## Calculated volume per atom, band gap and density for crystals of two elements

This table holds the volume per atom, band gap and density of 12 crystals of two elements. The numbers come from vdW-DF calculations run in SIESTA.

| crystal | structure | volume per atom (Å³) | band gap (eV) | density (g/cm³) |
|---|---|---|---|---|
| CaF2 | rutile | 16.568 | 6.719 | 2.61 |
| Al2O3 | R-3 | 9.405 | 5.647 | 3.60 |
| MgH2 | Pnma | 8.576 | 2.454 | 1.70 |
| TiO2 | I4_1/amd | 11.997 | 2.035 | 3.68 |
| HgBr2 | R-3m | 31.238 | 1.854 | 6.39 |
| Al4C3 | R-3m | 11.966 | 1.543 | 2.85 |
| ZnO | P4_2/mnm | 13.406 | 1.141 | 5.04 |
| TaGe | zinc blende | 25.868 | 0.000 | 8.14 |
| Ta2S5 | Cmmm | 25.806 | 0.000 | 4.80 |
| AgAu | CsCl type | 18.907 | 0.000 | 13.39 |
| IrRu | R-3m | 14.607 | 0.000 | 16.67 |
| LaAu | Cmcm | 29.224 | 0.000 | 9.54 |

Compare the band gap and density columns. Mostly, where the band gap is larger, the density is lower. Not all crystals follow it. TiO2 has a larger band gap than Al4C3, 2.035 eV versus 1.543 eV. Its density, however, is higher: 3.68 g/cm³ versus 2.85 g/cm³.